## Results for crystals of space group Pmm2 that contain platinum: density and volume per atom

This table holds density and volume per atom for 12 crystals of space group Pmm2 that contain platinum. The values come from PBE calculations run in VASP. The mean atomic mass needs no calculation, since the formula already fixes it.

```
crystal	density (g/cm³)	mean atomic mass (u)	volume per atom (Å³)
VPtIrRe	18.0	156.11	14.412
AuPdPt2	17.8	173.39	16.132
MnCoNi3Pt3	13.8	109.40	13.195
PtRu11	13.0	108.90	13.901
Fe3Ni4Pd2Pt3	12.5	100.03	13.251
Zn3Pt3SnSb	12.2	127.73	17.439
Co3NiPdPt	11.8	89.50	12.622
Hf2PdPtSiGe	11.0	126.53	19.066
Mn2Ni6Pd3Pt	10.4	81.36	12.943
KYPt2Bi2	9.9	156.02	26.247
Ni4PtSi2Ge	9.3	69.83	12.527
Al4NiCu2Pt	7.5	61.10	13.443
```

The density and the mean atomic mass tend to rise together: a higher density usually comes with a higher mean atomic mass. Fe3Ni4Pd2Pt3 and KYPt2Bi2 go against this. The density is 12.5 g/cm³ for Fe3Ni4Pd2Pt3 and 9.9 g/cm³ for KYPt2Bi2, while the mean atomic mass is 100.03 u for Fe3Ni4Pd2Pt3 and 156.02 u for KYPt2Bi2, so Fe3Ni4Pd2Pt3 has the lower mean atomic mass despite its higher density. The lower density of KYPt2Bi2 comes from its larger volume per atom: 26.247 Å³ for KYPt2Bi2 and 13.251 Å³ for Fe3Ni4Pd2Pt3. This outweighs the heavier atoms of KYPt2Bi2. For the density, the two ends of the table are Al4NiCu2Pt at 7.5 g/cm³ and VPtIrRe at 18.0 g/cm³. PBE usually gives volumes slightly larger than measured ones, and so densities slightly too low.